### Calculation of effective electron mass, effective hole mass and minimum direct gap for crystals that contain lead

The table lists the effective electron mass, effective hole mass and minimum direct gap of 10 crystals that contain lead, as calculated with TASK in GPAW. Before the values were calculated, the structures were relaxed with PBEsol. The values of mean atomic mass were obtained from the formula, not from the calculations.

```
crystal,structure,mean atomic mass (u),electron mass (mₑ),hole mass (mₑ),minimum direct gap (eV)
Ba2TiPbO6,Fm-3m,62.57,0.358,1.238,2.29
Si4GePb,Imm2,65.36,0.318,0.138,0.43
BaSn2PbO6,Imm2,67.79,0.388,2.549,3.05
HfTiPb2O6,Fm-3m,73.68,0.917,0.462,3.46
ZrHfPb2O6,P4mm,78.01,0.348,0.650,3.84
LiPbBr3,cubic perovskite,90.77,0.228,0.176,2.70
ZnPbSe2,R3m,107.63,0.502,0.525,2.51
CsPbBr3,cubic perovskite,115.96,0.235,0.187,2.76
PbS,rock salt,119.63,0.206,0.155,1.26
Pb2SeS,P3m1,131.36,0.275,0.305,2.18
```

Where the effective electron mass is larger, the effective hole mass is mostly larger too. An exception is found in HfTiPb2O6 and Ba2TiPbO6: the effective electron mass of HfTiPb2O6 is larger (0.917 mₑ against 0.358 mₑ), yet its effective hole mass is smaller (0.462 mₑ against 1.238 mₑ).